For 7 crystals of four elements, the table gives the elastic constant C44 and formation energy, as calculated with MACE-MPA-0 in MACE.

| crystal | C44 (GPa) | formation energy (eV/atom) |
|---|---|---|
| Y2GaInO6 (R3) | 55.7 | -2.7077 |
| Nb3AlCuMo3 (R3) | 112.4 | -0.0981 |
| Sc2GaInS6 (R3) | 25.4 | -1.1611 |
| Ta3Ir3SiGe2 (P-6) | 102.2 | -0.4787 |
| V3CrMoN5 (P3m1) | 90.7 | -0.7675 |
| ZnAg2SnO4 (P-3m1) | 5.5 | -0.8848 |
| Zr2AlBiTe2 (P-4m2) | 55.3 | -0.6255 |

Nb3AlCuMo3 has the highest elastic constant C44 in the table, 112.4 GPa, and ZnAg2SnO4 the lowest, 5.5 GPa. Formation energy and elastic constant C44 mostly rise together: a higher formation energy usually means a higher elastic constant C44. This does not hold for ZnAg2SnO4 and Y2GaInO6. The formation energy of ZnAg2SnO4, -0.8848 eV/atom, exceeds the -2.7077 eV/atom of Y2GaInO6, but the elastic constant C44 of ZnAg2SnO4 is lower: 5.5 GPa against 55.7 GPa.